**Point defects in crystals that contain zinc compared by distance to the site's neighbours and change in volume per atom**

The table below lists the distance to the site's neighbours and change in volume per atom of 10 point defects in crystals that contain zinc. All values were calculated with r2SCAN in GPAW 26.7.0.

| crystal | crystal structure | defect | mean distance to neighbours (Å) | change in volume (%) |
|---|---|---|---|---|
| ZnGeN2 | P3m1 | 25% Bi | 2.275 | 10.1 |
| ZnS | P6_3mc | 16.7% Pt | 2.351 | −0.2 |
| Mg2ZnO3 | P3m1 | 25% Al | 1.913 | 0.8 |
| ZnCd2S3 | P3m1 | As-doped, cell of 24 atoms | 2.579 | 0.7 |
| Zn4Se3S | Cm | 16.7% As | 2.405 | −0.3 |
| ZnO | wurtzite | 25% Ga | 1.989 | 4.0 |
| ZrZn2 | cubic Laves | Nb-doped, cell of 24 atoms | 3.035 | −1.3 |
| MgZn2CdO4 | Pm | 25% N | 2.050 | 0.4 |
| ZnCdHgS3 | P3m1 | 25% Ag | 2.462 | −0.9 |
| MgZn2Cd3O6 | P3m1 | In-doped, cell of 36 atoms | 2.101 | 1.8 |

The distance to the site's neighbours and the change in volume per atom tend to move in opposite directions here: a larger distance to the site's neighbours usually comes with a smaller change in volume per atom. Compare ZnGeN2 with 25% Bi with Mg2ZnO3 with 25% Al. Although ZnGeN2 with 25% Bi has the larger distance to the site's neighbours (2.275 Å versus 1.913 Å), its change in volume per atom of 10.1 % is larger than the 0.8 % of Mg2ZnO3 with 25% Al. ZnGeN2 with 25% Bi has the largest change in volume per atom in the table (10.1 %), and Nb-doped ZrZn2 the smallest (−1.3 %).